This table gives the density of states near the Fermi level, distance to the site's neighbours and change in volume per atom of 8 indium-doped crystals. Every value was computed with r2SCAN+rVV10 using VASP.

```json
[
  {"crystal": "TaSnSe4", "crystal structure": "P-3m1", "defect": "In-doped, cell of 24 atoms", "DOS within 0.4 eV of the Fermi level (states/eV per atom)": 0.224, "mean distance to neighbours (Å)": 2.7368, "change in volume (%)": 3.391},
  {"crystal": "TiMoTe2S2", "crystal structure": "P-6m2", "defect": "In-doped, cell of 24 atoms", "DOS within 0.4 eV of the Fermi level (states/eV per atom)": 0.569, "mean distance to neighbours (Å)": 2.6421, "change in volume (%)": 4.424},
  {"crystal": "Al5CuW2", "crystal structure": "P4/mmm", "defect": "In-doped, cell of 32 atoms", "DOS within 0.4 eV of the Fermi level (states/eV per atom)": 0.122, "mean distance to neighbours (Å)": 2.7991, "change in volume (%)": 1.460},
  {"crystal": "NbWTe2S2", "crystal structure": "P-6m2", "defect": "In-doped, cell of 24 atoms", "DOS within 0.4 eV of the Fermi level (states/eV per atom)": 0.641, "mean distance to neighbours (Å)": 2.6301, "change in volume (%)": 4.753},
  {"crystal": "Pt4Se7S", "crystal structure": "Pm", "defect": "In-doped, cell of 24 atoms", "DOS within 0.4 eV of the Fermi level (states/eV per atom)": 0.215, "mean distance to neighbours (Å)": 2.6881, "change in volume (%)": 0.665},
  {"crystal": "TiMoSeS3", "crystal structure": "P3m1", "defect": "In-doped, cell of 24 atoms", "DOS within 0.4 eV of the Fermi level (states/eV per atom)": 0.203, "mean distance to neighbours (Å)": 2.5764, "change in volume (%)": 1.818},
  {"crystal": "FeI2", "crystal structure": "CdI2 type", "defect": "In-doped, cell of 24 atoms", "DOS within 0.4 eV of the Fermi level (states/eV per atom)": 0.567, "mean distance to neighbours (Å)": 2.9205, "change in volume (%)": 2.454},
  {"crystal": "NbMoSe3S", "crystal structure": "P3m1", "defect": "In-doped, cell of 36 atoms", "DOS within 0.4 eV of the Fermi level (states/eV per atom)": 0.517, "mean distance to neighbours (Å)": 2.7535, "change in volume (%)": 2.304}
]
```

No clear relation between distance to the site's neighbours and change in volume per atom appears in this table.